Below are 12 crystals that contain phosphorus with their density and band gap. All values are calculated, with WC in Quantum ESPRESSO. Calculated with WC, band gaps are usually smaller than those found in measurements.

| crystal | density (g/cm³) | band gap (eV) |
|---|---|---|
| AlInP2 (P-4m2) | 3.717 | 1.478 |
| WP (WC type) | 12.414 | 0.000 |
| InP (zinc blende) | 4.765 | 0.498 |
| AlInBiP (P3m1) | 5.577 | 0.000 |
| Ga2SbP (P3m1) | 5.001 | 0.000 |
| GaP (zinc blende) | 4.144 | 1.444 |
| AlIn3P4 (P-43m) | 4.278 | 1.122 |
| NaP3 (R-3m) | 1.565 | 0.751 |
| YP (rock salt) | 4.524 | 0.000 |
| P3N5 (Imm2) | 3.599 | 2.534 |
| In2SbP (P-4m2) | 5.335 | 0.000 |
| InP (wurtzite) | 4.740 | 0.556 |

In most pairs of crystals, the one with the higher density has the smaller band gap. The tendency does not hold for AlInP2 and NaP3. The density of AlInP2 is higher (3.717 g/cm³ against 1.565 g/cm³), but its band gap (1.478 eV) is larger than that of NaP3 (0.751 eV). No crystal here has a density above that of WP (12.414 g/cm³) or below that of NaP3 (1.565 g/cm³).